### Table of minimum direct gap, mean nearest-neighbour distance, electron affinity and ionisation energy for films with (11-20) faces that contain nitrogen

PBEsol calculations in VASP 6.6.1 gave the minimum direct gap, mean nearest-neighbour distance, electron affinity and ionisation energy listed here for 20 films with (11-20) faces that contain nitrogen.

| crystal | crystal structure | film | minimum direct gap (eV) | mean nearest-neighbour distance (Å) | electron affinity (eV) | ionisation energy (eV) |
|---|---|---|---|---|---|---|
| InN(11-20) | wurtzite | 7.1 Å | 0.67 | 2.10 | 4.886 | 5.4 |
| ZnGeN2(11-20) | P3m1 | 6.4 Å | 0.52 | 1.84 | 4.873 | 5.4 |
| Ga2AsN(11-20) | R3m | 5.4 Å | 0.52 | 2.04 | 4.605 | 4.9 |
| In3As2N(11-20) | P3m1 | 8.1 Å | 0.57 | 2.37 | 4.495 | 5.1 |
| AlGaAsN(11-20) | P3m1 | 7.1 Å | 0.51 | 2.00 | 4.491 | 5.0 |
| Hf2SN2(11-20) | P6_3/mmc | 3.6 Å | 1.05 | 2.11 | 4.445 | 5.5 |
| ScGaIn2N4(11-20) | – | 7 Å, Ga at the surface | 1.37 | 1.97 | 4.383 | 5.7 |
| Al2PN(11-20) | R3m | 8.7 Å | 0.91 | 1.98 | 4.372 | 5.0 |
| InAlN2(11-20) | P3m1 | 8.3 Å | 1.01 | 1.92 | 4.346 | 5.4 |
| B3PN2(11-20) | P3m1 | 5.5 Å | 1.04 | 1.51 | 4.209 | 5.2 |
| AlBAsN(11-20) | R3m | 9.8 Å | 0.88 | 1.74 | 4.076 | 4.7 |
| AlBSbN(11-20) | R3m | 6.8 Å | 0.38 | 1.77 | 4.057 | 4.4 |
| In3AsPN(11-20) | P3m1 | 4.0 Å | 1.56 | 2.29 | 3.831 | 5.4 |
| MgSiN2(11-20) | R3m | 4.6 Å | 1.40 | 1.76 | 3.798 | 5.1 |
| AlIn2P2N(11-20) | P3m1 | 3.8 Å | 1.88 | 2.18 | 3.788 | 5.6 |
| Y2AlInN4(11-20) | P3m1 | 5.4 Å | 0.98 | 2.03 | 2.953 | 3.9 |
| AlN(11-20) | P6_3/mmc | 6.6 Å | 2.09 | 1.88 | 2.880 | 5.0 |
| MgZnNF(11-20) | P-6m2 | 3.5 Å | 2.48 | 1.91 | 2.809 | 5.2 |
| Sc2Al3Ga5N10(11-20) | – | 8 Å, Sc at the surface | 2.10 | 1.90 | 2.379 | 4.5 |
| Y2ScAlN4(11-20) | R3m | 6.5 Å | 1.32 | 2.06 | 2.005 | 3.2 |

No clear relation between mean nearest-neighbour distance and ionisation energy was found in this table. At the top of the range in mean nearest-neighbour distance stood In3As2N(11-20) with 2.37 Å, and at the bottom B3PN2(11-20) with 1.51 Å.